# Calculated Fermi velocity, density of states near the Fermi level and Poisson's ratio for crystals that contain titanium

Here are calculated Fermi velocity, density of states near the Fermi level and Poisson's ratio for 9 crystals that contain titanium. The calculations were done with PBEsol in VASP.

```
crystal   structure  mean Fermi velocity (×10⁵ m/s)  DOS within 0.2 eV of the Fermi level (states/eV per atom)  Poisson's ratio
HfTiCO       P4/mmm                             6.3                                                      0.385            0.246
TiMo3          R-3m                             5.5                                                      0.788            0.341
TiGaFeCo      F-43m                             2.4                                                      0.192            0.258
TiTaN2        P-3m1                             3.5                                                      0.549            0.219
TiCrH          Amm2                             3.5                                                      0.769            0.320
ZrTiN2       P4/mmm                             7.5                                                      0.406            0.242
Ti3Ga         Fm-3m                             2.1                                                      1.219            0.365
TiAlWMo       F-43m                             2.5                                                      1.032            0.398
TiTaPtRu       Pmmm                             4.3                                                      0.976            0.344
```

Sorting by Poisson's ratio puts the crystals roughly, but not exactly, in order of rising density of states near the Fermi level. One exception is TiGaFeCo: its Poisson's ratio is higher than that of TiTaN2 (0.258 against 0.219), yet its density of states near the Fermi level is lower (0.192 states/eV per atom against 0.549 states/eV per atom). The highest Poisson's ratio in the table belongs to TiAlWMo (0.398), the lowest to TiTaN2 (0.219). Calculations of this kind don't show whether all of these crystals can be made. Some of them exist only on paper.